Listed below are 9 crystals of the Cu3Au type with their elastic constant C12, Poisson's ratio, lattice parameter a and longitudinal speed of sound. All values were calculated with PBE, using GPAW 26.7.0.

```
crystal	C12 (GPa)	Poisson's ratio	a (Å)	longitudinal speed of sound (km/s)
Ag3Hg	74.03	0.378	4.229	3.1
Ag3Au	92.30	0.376	4.148	3.4
Cu3Pd	127.76	0.355	3.728	4.7
MnPd3	131.41	0.331	3.922	4.7
NiCu3	136.74	0.352	3.604	5.0
CoPd3	145.57	0.331	3.866	4.9
Ni3Ge	150.22	0.304	3.577	5.9
Pd3Pt	171.48	0.385	3.945	4.3
TiPt3	182.79	0.299	3.948	4.7
```

As a rule, though with exceptions, a crystal with a higher longitudinal speed of sound here has a smaller lattice parameter a. Not every pair follows the tendency. CoPd3 has a higher longitudinal speed of sound than Cu3Pd (4.9 km/s and 4.7 km/s), but its lattice parameter a is larger (3.866 Å and 3.728 Å). Of the crystals listed, Ag3Hg has the largest lattice parameter a (4.229 Å). The smallest belongs to Ni3Ge (3.577 Å).